# Crystals that contain zinc and their calculated mean nearest-neighbour distance, effective electron mass and formation energy

Calculations with r2SCAN in the unnamed plane-wave code supply the mean nearest-neighbour distance, effective electron mass and formation energy of 7 crystals that contain zinc, and these values make up the table below.

```
crystal,mean nearest-neighbour distance (Å),electron mass (mₑ),formation energy (eV/atom)
ZnSiO3 (Pbcm),1.68,0.47,-2.44
TiZn2PbO6 (R3),1.96,0.44,-1.90
MgZnSnO3 (P3m1),2.03,0.38,-1.79
ZnBeTe2 (I-42d),2.51,0.35,-0.51
ScZn4InO7 (P6_3/mmc),1.98,0.25,-2.04
MgZn3Te2Se2 (C2),2.53,0.14,-0.82
Zn2Hg2SeS3 (P3m1),2.42,0.08,-0.55
```

On the whole, crystals with a larger mean nearest-neighbour distance have a smaller effective electron mass. Consider, as a counterexample, MgZnSnO3 and ScZn4InO7. The mean nearest-neighbour distance is 2.03 Å for MgZnSnO3 and 1.98 Å for ScZn4InO7, whereas the effective electron mass is 0.38 mₑ and 0.25 mₑ, so the effective electron mass of MgZnSnO3 is larger despite its larger mean nearest-neighbour distance. Although the mean nearest-neighbour distance of TiZn2PbO6, 1.96 Å, is close to that of ScZn4InO7, 1.98 Å, their effective electron masses differ clearly: 0.44 mₑ against 0.25 mₑ. The mean effective electron mass is 0.39 mₑ among the 4 crystals that contain oxygen and 0.19 mₑ among the rest. The effective electron mass ranges from 0.08 mₑ for Zn2Hg2SeS3 to 0.47 mₑ for ZnSiO3.